Calculated with r2SCAN in GPAW, the band gap and formation energy of 9 crystals that contain zinc are collected in the table below. Mean atomic masses in the table follow directly from the formulas and are not results of the calculations.

| crystal | structure | mean atomic mass (u) | band gap (eV) | formation energy (eV/atom) |
|---|---|---|---|---|
| ZnSiAs2 | Ama2 | 60.8 | 0.000 | -0.23 |
| ZnCdHgSe3 | Cm | 102.5 | 0.596 | -0.62 |
| Zn3Se2S | I-4m2 | 64.4 | 2.104 | -0.90 |
| ZnSn2Te3 | P-3m1 | 114.3 | 0.000 | -0.23 |
| Mg3ZnSi2Ge2N8 | P1 | 28.2 | 3.736 | -0.93 |
| Mg3Zn2BeCd2S8 | Cmm2 | 43.4 | 2.940 | -1.21 |
| Zn3As2 | P4_2/nmc | 69.2 | 0.228 | -0.22 |
| ZnSnO2 | Pmmn | 54.0 | 1.097 | -1.14 |
| MgZnSn2As4 | Ama2 | 78.3 | 0.000 | -0.31 |

Of the entries, 3 contain arsenic, and their mean band gap is 0.076 eV, compared with 1.746 eV for the remaining crystals. Where the band gap is larger, the formation energy is usually lower. With a band gap of 0.228 eV, Zn3As2 exceeds MgZnSn2As4 (0.000 eV) in this respect, yet the formation energy of Zn3As2, -0.22 eV/atom, is higher than that of MgZnSn2As4, -0.31 eV/atom.